To get a feel for how such data can be read, we start from a table of 10 crystals of space group P4/mmm. Their density of states near the Fermi level and maximum atomic spin moment were calculated with OFR2 in VASP. Before these calculations, the crystal structures had already been relaxed with a different method, r2SCAN. We should keep in mind that the mean atomic mass is fixed by the formula and is therefore not a calculated result.

| crystal | DOS within 0.2 eV of the Fermi level (states/eV per atom) | mean atomic mass (u) | max. spin moment of an atom (μB) |
|---|---|---|---|
| TaFePb2O6 | 0.25 | 74.7 | 3.6 |
| TaRuPb2O6 | 0.25 | 79.2 | 0.7 |
| Ba2TiRuO6 | 0.34 | 52.0 | 0.8 |
| AlCo5Si4 | 0.38 | 43.4 | 0.8 |
| CaYFe2O5 | 0.39 | 35.6 | 3.3 |
| SrYFe2O5 | 0.42 | 40.9 | 3.3 |
| BaYFe2O5 | 0.43 | 46.4 | 3.5 |
| Mn5AlSi4 | 0.49 | 41.4 | 2.3 |
| Ca2Cr2O5 | 0.51 | 29.3 | 2.7 |
| Cr5AlSi4 | 0.66 | 39.9 | 2.3 |

The density of states near the Fermi level and the mean atomic mass generally move in opposite directions here: where the density of states near the Fermi level is higher, the mean atomic mass is usually lower. The comparison of Mn5AlSi4 with CaYFe2O5 goes against the trend. Although Mn5AlSi4 has the higher density of states near the Fermi level of the two, 0.49 states/eV per atom rather than 0.39 states/eV per atom, its mean atomic mass is higher: 41.4 u against 35.6 u. If we follow one element down its group while keeping everything else fixed, as in CaYFe2O5 0.39 states/eV per atom, SrYFe2O5 0.42 states/eV per atom, BaYFe2O5 0.43 states/eV per atom, the density of states near the Fermi level goes up at each step.